Runs with PBEsol in the unnamed code give the formation energy and effective hole mass of 11 crystals of three elements shown below. The mean atomic mass is not a calculated result. It follows from the formula.

| crystal | formation energy (eV/atom) | mean atomic mass (u) | hole mass (mₑ) |
|---|---|---|---|
| Na2GeO2 (P2_12_12_1) | -1.495 | 30 | 2.04 |
| LuGaO3 (C2/m) | -2.752 | 59 | 1.15 |
| Al5InAs6 (C222) | -0.393 | 58 | 0.26 |
| Al5Sb3As2 (Imm2) | -0.228 | 65 | 0.32 |
| ZrSiC2 (Cm) | -0.039 | 36 | 1.55 |
| TaNb5O15 (P1) | -2.702 | 42 | 2.04 |
| TiSi3O8 (P3m1) | -2.865 | 22 | 1.50 |
| Cs2Sn2O3 (R-3m) | -1.462 | 79 | 0.20 |
| Ge2SnC3 (Cc) | 0.526 | 50 | 0.31 |
| YTaO4 (C2/c) | -3.338 | 56 | 1.88 |
| Ga4In3P7 (R3m) | -0.288 | 60 | 0.18 |

Splitting the table gives a mean effective hole mass of 1.47 mₑ for the 6 crystals that contain oxygen and 0.52 mₑ for the rest. Across the table, effective hole masses and mean atomic masses mostly move in opposite directions. Not every pair follows the rule. The effective hole mass of TaNb5O15 is larger than that of TiSi3O8, 2.04 mₑ against 1.50 mₑ, yet its mean atomic mass, 42 u, is higher than that of TiSi3O8, 22 u.